Listed below are 15 crystals of two elements together with their density and volume per atom, as calculated with r2SCAN+SOC in the unnamed code.

| crystal | structure | density (g/cm³) | volume per atom (Å³) |
|---|---|---|---|
| KBr | rock salt | 2.749 | 35.9 |
| NaI | rock salt | 3.681 | 33.8 |
| CsCl | CsCl type | 3.940 | 35.5 |
| CsBr | CsCl type | 4.376 | 40.4 |
| GaSe | R3m | 4.599 | 26.8 |
| InP | wurtzite | 4.705 | 25.7 |
| BaTe | rock salt | 4.994 | 44.0 |
| BAs | zinc blende | 5.202 | 13.7 |
| ZnSe | zinc blende | 5.267 | 22.8 |
| GaAs | zinc blende | 5.281 | 22.7 |
| BaO | rock salt | 5.977 | 21.3 |
| ZrO2 | P4_2/nmc | 6.037 | 11.3 |
| CdF2 | fluorite | 6.387 | 13.0 |
| In2O3 | R-3c | 7.228 | 12.8 |
| W2B | I4/mcm | 17.094 | 12.3 |

As a rule, crystals with a higher density tend to have a smaller volume per atom, though the tendency is not strict. One exception is BaTe: its density of 4.994 g/cm³ is higher than that of NaI (3.681 g/cm³), but its volume per atom, 44.0 Å³, is larger than the 33.8 Å³ of NaI. Although BaTe has the larger volume per atom, it is the denser of the two. The reason is that its atoms are heavier on average, 132 u against 75 u for NaI. The 3 crystals that contain oxygen have a mean volume per atom of 15.1 Å³, the others one of 27.2 Å³.